Sheets that contain tellurium compared by layer spacing, work function, energy above the bulk and mean nearest-neighbour distance

Calculated values of layer spacing, work function, energy above the bulk and mean nearest-neighbour distance for 6 sheets that contain tellurium follow. All runs used LDA in SIESTA.

```json
[
  {"crystal": "HfTe2", "form": "2 layers", "layer spacing (Å)": 6.545, "work function (eV)": 5.04, "energy above the bulk (J/m²)": 0.362, "mean nearest-neighbour distance (Å)": 2.85},
  {"crystal": "VTe2", "form": "2 layers", "layer spacing (Å)": 6.699, "work function (eV)": 5.27, "energy above the bulk (J/m²)": 0.385, "mean nearest-neighbour distance (Å)": 2.68},
  {"crystal": "MoTe2", "form": "2 layers", "layer spacing (Å)": 6.752, "work function (eV)": 4.65, "energy above the bulk (J/m²)": 0.334, "mean nearest-neighbour distance (Å)": 2.73},
  {"crystal": "NiTe", "form": "2 layers", "layer spacing (Å)": 6.541, "work function (eV)": 4.72, "energy above the bulk (J/m²)": 0.647, "mean nearest-neighbour distance (Å)": 2.47},
  {"crystal": "PtTe", "form": "3 layers", "layer spacing (Å)": 6.526, "work function (eV)": 4.71, "energy above the bulk (J/m²)": 0.667, "mean nearest-neighbour distance (Å)": 2.61},
  {"crystal": "ZrTiTe4", "form": "3 layers", "layer spacing (Å)": 6.474, "work function (eV)": 5.11, "energy above the bulk (J/m²)": 0.439, "mean nearest-neighbour distance (Å)": 2.78}
]
```

The energy above the bulk ranges from 0.334 J/m² for MoTe2 to 0.667 J/m² for PtTe. The layer spacing tends to be smaller where the energy above the bulk is higher. Compare VTe2 and HfTe2: the energy above the bulk is 0.385 J/m² against 0.362 J/m², the layer spacing 6.699 Å against 6.545 Å, so VTe2 combines a higher energy above the bulk with a layer spacing that is larger.